Results for crystals with the Heusler structure, density and mean nearest-neighbour distance

For 8 crystals with the Heusler structure I computed the density and mean nearest-neighbour distance with PBEsol in VASP 6.6.1, and the results are collected in the table below. The mean atomic mass column comes straight from the chemical formula rather than from the calculations.

| crystal | density (g/cm³) | mean nearest-neighbour distance (Å) | mean atomic mass (u) |
|---|---|---|---|
| SrCdHg2 | 9.95 | 3.194 | 150 |
| ZnNi2Cu | 9.18 | 2.437 | 62 |
| CuSnSb2 | 7.79 | 3.089 | 106 |
| YZn2Cu | 7.11 | 2.780 | 71 |
| Zn2GaSi | 5.97 | 2.744 | 57 |
| YScCu2 | 5.90 | 2.878 | 65 |
| LaMg2Ag | 5.34 | 3.101 | 74 |
| Ca2AgSb | 5.00 | 3.221 | 77 |

There is a general tendency for the mean atomic mass to be higher where the mean nearest-neighbour distance is larger, with some exceptions. The trend breaks for Zn2GaSi relative to ZnNi2Cu, where a larger mean nearest-neighbour distance (2.744 Å rather than 2.437 Å) comes with a mean atomic mass that is lower, namely 57 u rather than 62 u. The mean nearest-neighbour distance is largest for Ca2AgSb, at 3.221 Å, and smallest for ZnNi2Cu, at 2.437 Å.